Listed below are electronic permittivity and band gap of 8 crystals of three elements. All values were calculated with PW91 using VASP. The structures used here had been relaxed with PBEsol.

\begin{tabular}{lrrr}
\hline
crystal & structure & electronic relative permittivity & band gap (eV) \\
\hline
SrCaF4 & R-3m & 2.3 & 7.107 \\
ScAlO3 & R3c & 4.2 & 4.766 \\
SrHF & half-Heusler & 2.8 & 4.599 \\
BaHF & half-Heusler & 2.9 & 3.812 \\
LiHS & Ama2 & 3.2 & 3.388 \\
ZnHF & half-Heusler & 5.1 & 2.113 \\
Be4Te3Se & P-43m & 7.2 & 1.934 \\
Be2TeSe & P-4m2 & 6.8 & 1.834 \\
\hline
\end{tabular}

- As a rule, though not in every case, the crystals with a larger band gap have a lower electronic permittivity.
- ScAlO3 and BaHF go against this tendency. The band gap of ScAlO3 is 4.766 eV and that of BaHF is 3.812 eV, but the electronic permittivity of ScAlO3, 4.2, is higher than that of BaHF, 2.9.
- The electronic permittivity is highest for Be4Te3Se and lowest for SrCaF4.

With PW91, calculated band gaps usually come out smaller than measured.